**Crystals that contain copper compared by Fermi velocity, maximum atomic spin moment and density of states near the Fermi level**

For 10 crystals that contain copper, the following table gives the Fermi velocity, maximum atomic spin moment and density of states near the Fermi level. All values were calculated with LDA, using FLEUR MaX-R8.1. The calculations use structures that had previously been relaxed with PBEsol.

```
crystal            mean Fermi velocity (×10⁵ m/s)  max. spin moment of an atom (μB)  DOS within 0.2 eV of the Fermi level (states/eV per atom)
GdCu (CsCl type)                             4.33                              6.95                                                        0.9
CrInCuRu (P4mm)                              2.02                              2.51                                                        1.3
CoCuAu2 (C2/m)                               2.59                              1.62                                                        1.1
Co2Cu (CdI2 type)                            3.18                              1.55                                                        0.9
AlCoCu2 (R-3m)                               3.23                              1.48                                                        0.8
CoCu2Ag (Pmm2)                               2.90                              1.43                                                        0.9
CoCu3 (Pmm2)                                 2.90                              1.34                                                        0.8
CoCu3 (Imm2)                                 3.16                              1.22                                                        0.7
NiCu (WC type)                               3.38                              0.00                                                        0.9
TiCoCu2 (Pmmm)                               3.06                              0.00                                                        0.7
```

On the whole, the maximum atomic spin moment is larger where the density of states near the Fermi level is higher, though the tendency is not without exceptions. The tendency has exceptions. One is NiCu, which has a higher density of states near the Fermi level than AlCoCu2 (0.9 states/eV per atom against 0.8 states/eV per atom) but a maximum atomic spin moment of 0.00 μB, smaller than the 1.48 μB of AlCoCu2. The mean maximum atomic spin moment is 1.23 μB for the 7 crystals that contain cobalt and 3.15 μB for the rest of the table.